**Results for crystals of the NiAs type: lattice parameter c and Poisson's ratio**

We computed the lattice parameter c and Poisson's ratio of 7 crystals of the NiAs type at the PET-OMAD-S level in UPET, and the table gathers the values. The mean atomic mass listed alongside is simply derived from each formula.

| crystal | c (Å) | mean atomic mass (u) | Poisson's ratio |
|---|---|---|---|
| ZrSi | 6.96 | 59.7 | 0.3319 |
| NbP | 6.68 | 61.9 | 0.2557 |
| InP | 6.62 | 72.9 | 0.3645 |
| ScSe | 6.59 | 62.0 | 0.2875 |
| IrPb | 5.61 | 199.7 | 0.3669 |
| PdSi | 5.40 | 67.3 | 0.3846 |
| GaN | 5.04 | 41.9 | 0.3712 |

The Poisson's ratio is highest for PdSi (0.3846) and lowest for NbP (0.2557). On the whole, the Poisson's ratio falls as the lattice parameter c rises. Compare ZrSi and NbP. ZrSi has the larger lattice parameter c, 6.96 Å against 6.68 Å, yet the Poisson's ratio of ZrSi, at 0.3319, is higher than the 0.2557 of NbP. With a nearly equal lattice parameter c (6.62 Å versus 6.59 Å), InP and ScSe still have a markedly different Poisson's ratio, 0.3645 versus 0.2875.